### Crystals of space group P4/mmm that contain oxygen, with band gap, density and lattice parameter a

Listed: band gap, density and lattice parameter a of 12 crystals of space group P4/mmm that contain oxygen, computed with PBE+rVV10L in VASP.

| crystal | band gap (eV) | density (g/cm³) | a (Å) |
|---|---|---|---|
| TiSnPb2O6 | 1.82 | 8.601 | 4.0370 |
| Ba3ZrHf2O9 | 3.27 | 7.505 | 4.1992 |
| Ba3Hf2SnO9 | 2.42 | 7.807 | 4.1888 |
| ZrTiPb2O6 | 1.63 | 8.026 | 4.0791 |
| Ba2TiTaO6 | 0.00 | 7.347 | 4.0729 |
| KHf2BiO6 | 2.12 | 8.383 | 4.1077 |
| Ca2FeCuO4 | 0.00 | 4.541 | 3.8712 |
| Ba3Hf2PbO9 | 0.75 | 8.152 | 4.2405 |
| NaGaO2 | 0.00 | 5.099 | 3.1397 |
| GaCuO2 | 0.00 | 6.665 | 3.1489 |
| HfWO4 | 0.00 | 11.390 | 3.5615 |
| KLaHf2O6 | 3.45 | 7.542 | 4.0969 |

- A larger lattice parameter a mostly goes with a larger band gap here.
- The trend is not followed by Ba3Hf2PbO9 and KLaHf2O6. The lattice parameter a of Ba3Hf2PbO9 is larger (4.2405 Å, against 4.0969 Å for KLaHf2O6), while the band gap of Ba3Hf2PbO9, at 0.75 eV, is smaller than the 3.45 eV of KLaHf2O6.
- The mean lattice parameter a is 4.1753 Å for the 4 crystals that contain barium and 3.7553 Å for all others.
- Of all entries, Ba3Hf2PbO9 has the largest lattice parameter a (4.2405 Å) and NaGaO2 the smallest (3.1397 Å).

It is not shown by calculations of this kind that all these crystals can be made. Some have only been described on paper.